Covered here: 8 films with (001) faces that contain cobalt, each with its surface energy and mean nearest-neighbour distance as calculated by PET-OMat-S in UPET.

| crystal | crystal structure | film | surface energy (J/m²) | mean nearest-neighbour distance (Å) |
|---|---|---|---|---|
| Co4Ru(001) | C2/m | 5.3 Å | 2.694 | 2.450 |
| Ta2CoO6(001) | P4_2/mnm | 18.0 Å | 1.876 | 1.947 |
| Fe2CoNi(001) | Cmcm | 8.1 Å | 2.056 | 2.407 |
| Co2Ni3(001) | Immm | 18.4 Å | 2.643 | 2.429 |
| FeCo2Se4(001) | C2/m | 10.7 Å | 0.844 | 2.274 |
| Fe2Co2Ni(001) | C2/m | 10.9 Å | 2.634 | 2.456 |
| FeCo(001) | Imma | 4.0 Å | 2.228 | 2.384 |
| CoSi(001) | P2_13 | 17.7 Å | 1.874 | 2.298 |

Among all entries, Co4Ru(001) shows the highest surface energy (2.694 J/m²) and FeCo2Se4(001) the lowest (0.844 J/m²). Sorting by mean nearest-neighbour distance shows a tendency: the larger the mean nearest-neighbour distance, the higher the surface energy, with some departures. Consider Fe2CoNi(001) and FeCo(001). Although the mean nearest-neighbour distance of Fe2CoNi(001) is larger (2.407 Å against 2.384 Å), its surface energy is lower: 2.056 J/m² against 2.228 J/m². Splitting the table, the 3 crystals that contain nickel average 2.444 J/m² in surface energy, while the others average 1.903 J/m².